This table lists the distance to the site's neighbours and change in volume per atom of 14 point defects in crystals that contain selenium. All values were calculated with SevenNet-l3i5+D3(BJ) in SevenNet 0.13.0.

| crystal | crystal structure | defect | mean distance to neighbours (Å) | change in volume (%) |
|---|---|---|---|---|
| HgCdSe2 | P-4m2 | 12.5% Bi | 2.8175 | 2.6 |
| ZrHfSe2S2 | P-3m1 | Bi-doped, cell of 24 atoms | 2.7161 | 2.2 |
| W3MoTe2Se6 | P3m1 | Sb-doped, cell of 36 atoms | 2.7007 | 0.6 |
| Ga4Se3S | P3m1 | Bi-doped, +2% biaxial strain in the (0001) plane, cell of 32 atoms | 2.6800 | 0.5 |
| WMoSe2S2 | Pm | 25% Re | 2.4477 | 0.5 |
| Ga2In2Se3S | P3m1 | 8.33% As | 2.4336 | 0.2 |
| MoSeS | P3m1 | 8.33% As | 2.5359 | 0.1 |
| Zn2SeS | P-4m2 | Cl-doped, +3% biaxial strain in the (001) plane, cell of 32 atoms | 2.5873 | 0.1 |
| GaIn3Se2S2 | P3m1 | Cd-doped, cell of 32 atoms | 2.6137 | 0.1 |
| Ga3InSeS3 | P3m1 | P-doped, cell of 32 atoms | 2.3041 | 0.0 |
| ZrHf3Se5S3 | P3m1 | Sc-doped, cell of 36 atoms | 2.6240 | −0.2 |
| MgSe | wurtzite | 2.78% S | 2.4601 | −0.4 |
| SnSe2 | CdI2 type | Bi-doped, cell of 27 atoms | 2.8806 | −1.0 |
| SnSeS | P3m1 | 16.7% As | 2.7163 | −2.1 |

There is no clear link between the distance to the site's neighbours and the change in volume per atom here. Bi-doped SnSe2 has the largest distance to the site's neighbours in the table, at 2.8806 Å. P-doped Ga3InSeS3 has the smallest distance to the site's neighbours, at 2.3041 Å.